We start from 10 films that contain sulfur. For each of them the table gives the band gap, electron affinity and ionisation energy, calculated at the PBEsol level with GPAW. We did not relax the structures again, since they had already been relaxed with PBE.

| crystal | crystal structure | film | band gap (eV) | electron affinity (eV) | ionisation energy (eV) |
|---|---|---|---|---|---|
| CdSO4(100) | Pmn2_1 | 13.2 Å | 2.54 | 4.92 | 7.5 |
| Cd2TeS(11-20) | R3m | 4.4 Å | 2.01 | 3.73 | 5.7 |
| Zn3Be3Se2S4(010) | Cm | 16.8 Å | 2.81 | 3.31 | 6.1 |
| Cd3SeS2(11-20) | P3m1 | 8.5 Å | 1.54 | 4.44 | 6.0 |
| PtS(101) | P4_2/mmc | 18.3 Å | 0.22 | 5.25 | 5.5 |
| Mg3TeSeS(11-20) | P3m1 | 6.4 Å | 2.28 | 3.41 | 5.7 |
| Pb3TeSeS(11-20) | P3m1 | 6.6 Å | 0.66 | 4.04 | 4.7 |
| Zn2Cd3S5(010) | Cm | 4.0 Å | 2.44 | 3.65 | 6.1 |
| Zn3Te2S(010) | Cm | 6.3 Å | 1.57 | 3.74 | 5.3 |
| PbSnS2(10-10) | R-3m | 7.3 Å | 0.76 | 4.30 | 5.1 |

Of the crystals in the table, Zn3Be3Se2S4(010) has the largest band gap, 2.81 eV, and PtS(101) has the smallest, 0.22 eV. Compare the ionisation energy with the band gap: where one is higher, the other is usually larger too. PtS(101) and PbSnS2(10-10) go against this. The ionisation energy is higher for PtS(101) (5.5 eV) than for PbSnS2(10-10) (5.1 eV), whereas the band gap of PtS(101), 0.22 eV, is smaller than that of PbSnS2(10-10), 0.76 eV. The 3 crystals that contain zinc have a mean band gap of 2.27 eV, the others one of 1.43 eV. Zn3Be3Se2S4(010) (6.1 eV) and Cd3SeS2(11-20) (6.0 eV) are close in ionisation energy, yet they stand well apart in band gap, at 2.81 eV and 1.54 eV.